**Computed values for crystals of space group P-6m2 that contain selenium: formation energy and lattice parameter a**

Calculated with PBE+D3(BJ) in GPAW 26.7.0, the formation energy and lattice parameter a of 11 crystals of space group P-6m2 that contain selenium are set out below.

```
crystal,formation energy (eV/atom),a (Å)
VWMo2Se8,-0.656,3.28
NbWMo2Se8,-0.689,3.31
MoSnTe2Se2,-0.279,3.32
WMo2SnSe8,-0.440,3.33
TaPtW2Se8,-0.433,3.35
NbSeS,-1.013,3.36
TaMo2SnSe8,-0.505,3.39
NbSbTe2Se2,-0.345,3.49
NaGaSe2,-0.254,3.79
GaAuSe2,0.050,4.26
CdPbSe2,-0.257,4.31
```

Where the lattice parameter a is larger, the formation energy is generally higher too. One departure from the tendency involves TaMo2SnSe8 and MoSnTe2Se2. Although TaMo2SnSe8 has the larger lattice parameter a of the two, at 3.39 Å against 3.32 Å, its formation energy of −0.505 eV/atom is lower than the −0.279 eV/atom of MoSnTe2Se2. Another exception is found for NbSeS and VWMo2Se8. Of the two, NbSeS has the larger lattice parameter a, at 3.36 Å against 3.28 Å, but its formation energy (−1.013 eV/atom) is lower than that of VWMo2Se8 (−0.656 eV/atom). Compare TaPtW2Se8 and NbSeS: the lattice parameter a differs little (3.35 Å against 3.36 Å), while the formation energy differs markedly (−0.433 eV/atom against −1.013 eV/atom).